## Computed densities of states near the Fermi level across crystals that contain tungsten

The table lists the densities of states near the Fermi level of 9 crystals that contain tungsten, calculated with PBEsol in GPAW. The mean atomic mass in the table is not a result of the calculations. It follows directly from the chemical formula.

```
crystal	structure	DOS within 0.2 eV of the Fermi level (states/eV per atom)	mean atomic mass (u)
CuIrW2	Pmm2	0.6	155.86
Mn3Pt2W3	P-6m2	0.9	138.31
TiW	P4/mmm	1.2	115.85
WMoC	R3m	0.5	97.27
VW2N3	P-6	0.8	76.77
CrW2B2C	Amm2	0.5	75.55
NbWC2	Pmm2	0.6	75.19
Al4NiCuW2	P4/mmm	0.8	74.73
WF3	R-3c	1.0	60.21
```

The 3 crystals that contain carbon have a mean density of states near the Fermi level of 0.5 states/eV per atom, compared with 0.9 states/eV per atom for the others. For these crystals, knowing the density of states near the Fermi level says little about the mean atomic mass.